The c-axis thermal expansion coefficient at 300 K and bulk modulus of 9 crystals of three elements are given in the table. All of them were obtained from calculations with PBEsol in VASP 6.6.1.

| crystal | structure | c-axis thermal expansion coefficient at 300 K (×10⁻⁶/K) | bulk modulus (GPa) |
|---|---|---|---|
| Ga2BP3 | P3m1 | 3 | 100 |
| TaVN2 | P-6m2 | 4 | 351 |
| Al2GaSb3 | P3m1 | 5 | 53 |
| ZrHf2C3 | P-3m1 | 5 | 248 |
| InBAs2 | R3m | 10 | 72 |
| Cd3SnSe4 | P4/mmm | 16 | 67 |
| RbScS2 | R-3m | 17 | 52 |
| NaInS2 | R-3m | 25 | 51 |
| K2NiCl4 | P4/mmm | 60 | 15 |

As a rough guide, the crystals whose c-axis thermal expansion coefficient at 300 K is larger are mostly the ones whose bulk modulus is lower. Compare InBAs2 with Al2GaSb3: the c-axis thermal expansion coefficient at 300 K is 10 ×10⁻⁶/K for InBAs2 and 5 ×10⁻⁶/K for Al2GaSb3, so InBAs2 has the larger c-axis thermal expansion coefficient at 300 K. Even so, its bulk modulus of 72 GPa is higher than the 53 GPa of Al2GaSb3. TaVN2 has the highest bulk modulus in the table, at 351 GPa. The lowest bulk modulus belongs to K2NiCl4, at 15 GPa.